For 7 crystals that contain hafnium, we calculated the effective hole masses with LDA, using FLEUR MaX-R8.1, and the results are collected in the table below. All structures had previously been relaxed with r2SCAN, a different method from the one used for the properties. No calculation is needed for the mean atomic mass, which follows from the formula of each crystal.

| crystal | mean atomic mass (u) | hole mass (mₑ) |
|---|---|---|
| HfCdN2 (I4_1/amd) | 79.7 | 0.595 |
| Hf3TiO8 (Pm-3m) | 59.3 | 0.678 |
| HfO2 (fluorite) | 70.2 | 0.713 |
| ZrHf3O8 (Pm-3m) | 62.9 | 0.726 |
| Hf3SnO8 (Pm-3m) | 65.2 | 0.879 |
| SrHfAl2O6 (P4/mmm) | 41.6 | 1.701 |
| HfGeO4 (Cmmm) | 52.5 | 1.726 |

Of all the entries, HfGeO4 reaches the largest effective hole mass, 1.726 mₑ, whereas HfCdN2 shows the smallest, 0.595 mₑ. There is a broad tendency for the mean atomic mass to be lower in crystals whose effective hole mass is larger. Compare Hf3SnO8 with Hf3TiO8. The effective hole mass is larger for Hf3SnO8 (0.879 mₑ against 0.678 mₑ), but the mean atomic mass of Hf3SnO8 is higher (65.2 u against 59.3 u).